### Single layers: calculated mean nearest-neighbour distance and minimum direct gap

We calculated the mean nearest-neighbour distance and minimum direct gap of 8 single layers with revPBE in GPAW. The results are collected in the table below.

| crystal | mean nearest-neighbour distance (Å) | minimum direct gap (eV) |
|---|---|---|
| Bi2Te2Se | 3.0923 | 1.206 |
| ScBiTeSe2 | 2.8739 | 0.826 |
| ScSbTeSe2 | 2.8428 | 0.660 |
| ScAsTeSe2 | 2.7689 | 0.297 |
| SnSe2 | 2.7568 | 1.148 |
| SnSeS | 2.7100 | 0.591 |
| ZrSeS | 2.6444 | 1.183 |
| WSe2 | 2.5568 | 1.496 |

For these crystals, the minimum direct gap and the mean nearest-neighbour distance are not related in any obvious way. The mean minimum direct gap is 0.594 eV for the 3 crystals that contain scandium and 1.125 eV for the crystals that do not.